Using VASP at the PBE+D3(BJ) level, the defect formation energy and maximum gap near the Fermi level were worked out for 14 point defects in crystals that contain bismuth, as the table shows.

| crystal | crystal structure | defect | defect formation energy (eV) | max. gap near the Fermi level (eV) |
|---|---|---|---|---|
| BiSb3Te5Se | R3m | Sb interstitial, cell of 31 atoms | 2.280 | 0.2 |
| PbBi4Te7 | P-3m1 | Pb interstitial, cell of 37 atoms | 1.710 | 0.3 |
| BiF5 | I4/m | F vacancy (1-fold site), cell of 23 atoms | −0.690 | 3.4 |
| Bi2Sb2Te3Se3 | Pm | Se vacancy (next to 2 Bi and 4 Sb), cell of 29 atoms | 1.940 | 0.4 |
| Bi2SeO5 | Aem2 | O interstitial, cell of 33 atoms | −0.294 | 2.9 |
| BiSb2I2Br | Pmn2_1 | I interstitial, cell of 37 atoms | −0.579 | 0.4 |
| MnBi2Te2Se2 | R-3m | Mn-on-Te antisite, cell of 28 atoms | 2.111 | 0.3 |
| Bi2Te3 | R-3m | Bi-on-Te antisite (6-fold site), cell of 35 atoms | 1.818 | 0.3 |
| Bi2Te2Se | R-3m | Te vacancy, cell of 34 atoms | 1.605 | 0.4 |
| BiSCl | Pnma | Bi interstitial, cell of 25 atoms | 2.266 | 1.0 |
| BiSbTe3 | Cm | Bi vacancy (site 2 of 3), cell of 39 atoms | 2.033 | 0.3 |
| LiBiBr2Cl2 | Cmmm | Br-on-Cl antisite, cell of 24 atoms | 0.294 | 2.3 |
| BiSbS3 | P2_1/m | S-on-Sb antisite, cell of 30 atoms | 1.444 | 0.6 |
| BiSbN2F2 | C2/c | Bi-on-Sb antisite, cell of 24 atoms | 1.796 | 1.1 |

No crystal in the table exceeded the defect formation energy of the Sb interstitial in BiSb3Te5Se, which came to 2.280 eV, and none fell below the −0.690 eV of the F vacancy in BiF5. Broadly, the crystals with the higher defect formation energies were those with the smaller maximum gaps near the Fermi level. The tendency did not hold for the Bi interstitial in BiSCl and the Pb interstitial in PbBi4Te7. Although the Bi interstitial in BiSCl had the higher defect formation energy, 2.266 eV against 1.710 eV, its maximum gap near the Fermi level was larger (1.0 eV against 0.3 eV). For the 7 crystals that contain tellurium, the average defect formation energy was 1.928 eV. The remaining crystals averaged 0.605 eV.